### Crystals that contain bismuth and their band gaps

For 11 crystals that contain bismuth, the band gaps were calculated with HSE06@PBE, using GPAW, and the results are collected in the following table. All structures were first relaxed with PBE+D3(BJ), and the calculations were then performed on them. Unlike the other columns, the mean atomic mass is not calculated but taken from the formula.

```json
[
  {"crystal": "BiI3", "structure": "R-3", "mean atomic mass (u)": 147.42, "band gap (eV)": 2.96},
  {"crystal": "Bi3SbTe5Se", "structure": "Cm", "mean atomic mass (u)": 146.57, "band gap (eV)": 0.41},
  {"crystal": "Bi2Se3", "structure": "C2/c", "mean atomic mass (u)": 130.97, "band gap (eV)": 0.99},
  {"crystal": "BiSbCl", "structure": "Cm", "mean atomic mass (u)": 122.06, "band gap (eV)": 0.33},
  {"crystal": "BiBr3", "structure": "P-3", "mean atomic mass (u)": 112.17, "band gap (eV)": 3.55},
  {"crystal": "BiBr3", "structure": "P-31m", "mean atomic mass (u)": 112.17, "band gap (eV)": 3.32},
  {"crystal": "BiSb3Te3SeS2", "structure": "Cm", "mean atomic mass (u)": 110.02, "band gap (eV)": 0.84},
  {"crystal": "TaBiBr8", "structure": "P2/m", "mean atomic mass (u)": 102.92, "band gap (eV)": 1.50},
  {"crystal": "Bi2Sb2Se3S3", "structure": "R3m", "mean atomic mass (u)": 99.46, "band gap (eV)": 0.69},
  {"crystal": "InBi2SbS6", "structure": "Cm", "mean atomic mass (u)": 84.69, "band gap (eV)": 1.45},
  {"crystal": "AlBiO3", "structure": "cubic perovskite", "mean atomic mass (u)": 56.79, "band gap (eV)": 2.98}
]
```

No clear connection between the band gap and the mean atomic mass can be seen among these crystals. Averaged over the 5 crystals that contain antimony, the band gap is 0.74 eV. For the remaining crystals the mean is 2.55 eV. With band gap values of 2.96 eV and 2.98 eV, BiI3 and AlBiO3 are close in this respect. Their mean atomic masses, 147.42 u and 56.79 u, are not. Calculations of this kind do not show whether all of these crystals can be made, and some of them exist only on paper.